### Results for crystals of space group P-3m1 that contain silver: density, formation energy and volume per atom

The table below lists the density, formation energy and volume per atom of 10 crystals of space group P-3m1 that contain silver, calculated with PBE in GPAW 26.7.0. The mean atomic mass follows from the chemical formula, so it does not depend on the calculations.

```json
[
  {"crystal": "Ba2AgAuBi2", "density (g/cm³)": 8.1, "mean atomic mass (u)": 166.2, "formation energy (eV/atom)": -0.744, "volume per atom (Å³)": 34.0},
  {"crystal": "RbAgI2", "density (g/cm³)": 4.8, "mean atomic mass (u)": 111.8, "formation energy (eV/atom)": -0.899, "volume per atom (Å³)": 38.8},
  {"crystal": "Cd4CuAg7", "density (g/cm³)": 9.1, "mean atomic mass (u)": 105.7, "formation energy (eV/atom)": 0.033, "volume per atom (Å³)": 19.3},
  {"crystal": "CuAgSn2", "density (g/cm³)": 7.9, "mean atomic mass (u)": 102.2, "formation energy (eV/atom)": -0.002, "volume per atom (Å³)": 21.6},
  {"crystal": "NaLiAg2Te2", "density (g/cm³)": 5.6, "mean atomic mass (u)": 83.5, "formation energy (eV/atom)": -0.534, "volume per atom (Å³)": 24.6},
  {"crystal": "RbAgCl2", "density (g/cm³)": 3.9, "mean atomic mass (u)": 66.1, "formation energy (eV/atom)": -1.157, "volume per atom (Å³)": 28.4},
  {"crystal": "Al6Co3AgRu2", "density (g/cm³)": 6.8, "mean atomic mass (u)": 54.1, "formation energy (eV/atom)": -0.474, "volume per atom (Å³)": 13.1},
  {"crystal": "LiGa2AgSi2", "density (g/cm³)": 4.8, "mean atomic mass (u)": 51.7, "formation energy (eV/atom)": 0.123, "volume per atom (Å³)": 18.0},
  {"crystal": "Al6Co3Ni2Ag", "density (g/cm³)": 6.2, "mean atomic mass (u)": 47.0, "formation energy (eV/atom)": -0.439, "volume per atom (Å³)": 12.6},
  {"crystal": "K3Cr2AgO8", "density (g/cm³)": 3.2, "mean atomic mass (u)": 32.7, "formation energy (eV/atom)": -1.778, "volume per atom (Å³)": 16.7}
]
```

The largest volume per atom in the table belongs to RbAgI2 (38.8 Å³), the smallest to Al6Co3Ni2Ag (12.6 Å³). In general, a higher mean atomic mass goes with a larger volume per atom, although the trend is not strict. Cd4CuAg7 and RbAgCl2 run against this tendency. Cd4CuAg7 has the higher mean atomic mass of the two (105.7 u and 66.1 u), while its volume per atom is smaller (19.3 Å³ and 28.4 Å³).